## Basal-plane product of resistivity and mean free path and basal-plane Drude plasma energy of crystals of space group P4/mmm

I calculated the basal-plane product of resistivity and mean free path and basal-plane Drude plasma energy of 6 crystals of space group P4/mmm with r2SCAN in VASP 6.6.1, and the table below lists the results. Before these calculations I relaxed the structures with PBEsol. Mean atomic masses follow from the formulas and are given here only for comparison.

\begin{tabular}{lrrr}
\hline
crystal & mean atomic mass (u) & basal-plane product of resistivity and mean free path (×10⁻¹⁶ Ω m²) & basal-plane Drude plasma energy (eV) \\
\hline
AlIn & 70.9 & 6.218 & 11.7 \\
RhRu & 102.0 & 3.753 & 9.8 \\
PtIr & 193.7 & 4.209 & 8.6 \\
TiTaCN & 63.7 & 7.094 & 7.9 \\
ZrTaCN & 74.5 & 7.796 & 7.7 \\
AuPd & 151.7 & 8.390 & 6.9 \\
\hline
\end{tabular}

- As a rule, a higher basal-plane Drude plasma energy goes with a smaller basal-plane product of resistivity and mean free path in this table.
- AlIn does not fit this: its basal-plane Drude plasma energy is higher than that of RhRu (11.7 eV against 9.8 eV), yet its basal-plane product of resistivity and mean free path is larger (6.218 ×10⁻¹⁶ Ω m² against 3.753 ×10⁻¹⁶ Ω m²).
- Of all entries, AlIn comes out with the highest basal-plane Drude plasma energy (11.7 eV), while AuPd has the lowest (6.9 eV).